For each of 12 crystals that contain phosphorus, the table gives the minimum optical phonon frequency, maximum zone-centre phonon frequency without LO shift and volume per atom as calculated with MACE-MPA-0 in MACE.

| crystal | structure | min. optical phonon at Γ (cm⁻¹) | max. phonon at Γ, no LO shift (cm⁻¹) | volume per atom (Å³) |
|---|---|---|---|---|
| YScP2 | P4/mmm | 113.53 | 324.6 | 20.988 |
| Ca2InPO2 | I4/mmm | −156.83 | 418.9 | 17.758 |
| SiGe2P4 | P2_1/m | −110.92 | 451.8 | 22.579 |
| ScBP2 | Cm | 85.48 | 875.8 | 15.705 |
| LiPt4Bi2P | P4/mmm | −55.00 | 288.6 | 24.905 |
| InAu4P | F-43m | −109.09 | 197.3 | 20.140 |
| Ga5AsP2N2 | Cm | 68.15 | 419.9 | 17.406 |
| BPC2 | P222_1 | 243.03 | 646.6 | 8.315 |
| Ti2Pb2P3Cl3 | P-6m2 | −97.31 | 323.9 | 21.585 |
| Al3P2N | C222 | 117.93 | 532.3 | 16.641 |
| Li2BiPO6 | R3 | 107.76 | 656.9 | 10.781 |
| Zn2SiGeP4 | Pc | 77.95 | 421.7 | 20.146 |

- The volume per atom ranges from 8.315 Å³ for BPC2 to 24.905 Å³ for LiPt4Bi2P.
- The maximum zone-centre phonon frequencies without LO shift and volumes per atom broadly run in opposite directions: crystals with a higher maximum zone-centre phonon frequency without LO shift mostly show a smaller volume per atom.
- One departure from the tendency involves SiGe2P4 and InAu4P. Although SiGe2P4 has the higher maximum zone-centre phonon frequency without LO shift of the two, at 451.8 cm⁻¹ against 197.3 cm⁻¹, its volume per atom of 22.579 Å³ is larger than the 20.140 Å³ of InAu4P.

A negative entry in the phonon table stands for an imaginary frequency and shows that the structure is not stable in this form.